Defect formation energy, maximum shift of a host atom and maximum gap near the Fermi level computed for a set of point defects in crystals that contain scandium

Computed values of the defect formation energy, maximum shift of a host atom and maximum gap near the Fermi level are given for 8 point defects in crystals that contain scandium. We used PBEsol within the unnamed code.

| crystal | crystal structure | defect | defect formation energy (eV) | max. shift of a host atom (Å) | max. gap near the Fermi level (eV) |
|---|---|---|---|---|---|
| Sc3In2N5 | Immm | Sc-on-In antisite, cell of 30 atoms | -4.503 | 0.07 | 1.09 |
| YScInN3 | P3m1 | Sc-on-In antisite, cell of 24 atoms | -4.184 | 0.06 | 0.89 |
| ScAl2InN4 | I-4 | Sc-on-In antisite, cell of 32 atoms | -3.139 | 0.07 | 2.67 |
| Sc2Al2InN5 | R3m | Al-on-In antisite, cell of 40 atoms | -2.769 | 0.13 | 0.81 |
| ScNiSb | half-Heusler | Sb-on-Sc antisite, cell of 48 atoms | 3.218 | 0.07 | 0.27 |
| ScGaIn2O6 | R3 | In interstitial, cell of 41 atoms | 5.952 | 0.67 | 1.52 |
| BaScIO2 | Cmcm | Ba vacancy, cell of 29 atoms | 8.443 | 1.29 | 2.18 |
| ScInSi2O7 | C2 | Si vacancy, cell of 32 atoms | 15.492 | 1.29 | 2.79 |

Crystals with a larger maximum shift of a host atom tend to have a higher defect formation energy. The trend is not strict. The Sc-on-In antisite in Sc3In2N5 and the Sc-on-In antisite in YScInN3 form an exception. The Sc-on-In antisite in Sc3In2N5 leads in maximum shift of a host atom, with 0.07 Å against 0.06 Å. Its defect formation energy is lower nonetheless, with -4.503 eV against -4.184 eV. We separate the 3 crystals that contain oxygen from the rest. Their mean maximum shift of a host atom is 1.08 Å, against 0.08 Å for the others.

We consider neutral defects only. Their energies assume exchange of atoms with the pure elements.